# Crystals that contain tantalum, with calculated mean nearest-neighbour distances

For 12 crystals that contain tantalum, the mean nearest-neighbour distances were calculated with PBEsol, using the unnamed code. The results are given in the following table. Mean atomic masses follow from the formulas alone and are not part of the computed results.

```
crystal            mean atomic mass (u)  mean nearest-neighbour distance (Å)
TaMo2 (P-3m1)                       124                                 2.73
TaSiAs (P4/nmm)                      95                                 2.59
TaNb3C4 (Pmm2)                       63                                 2.21
TiTaSi (P-62m)                       86                                 2.55
ZrTaWMoSi8 (P2)                      65                                 2.53
Ta5Cr2WN8 (C2/m)                     82                                 2.14
Ta2Mo2AsP3 (Cm)                      90                                 2.48
TaCr2 (P6_3/mmc)                     95                                 2.54
ZrTa8Nb (P-1)                       163                                 2.83
Ba2TiTaO6 (Fm-3m)                    60                                 2.18
TaNb2W (F-43m)                      138                                 2.80
Ta2Re3 (R-3m)                       184                                 2.72
```

A higher mean atomic mass mostly goes together with a larger mean nearest-neighbour distance in this table. An exception is found in Ta5Cr2WN8 and TaNb3C4: the mean atomic mass of Ta5Cr2WN8 is higher (82 u against 63 u), but its mean nearest-neighbour distance of 2.14 Å is smaller than the 2.21 Å of TaNb3C4.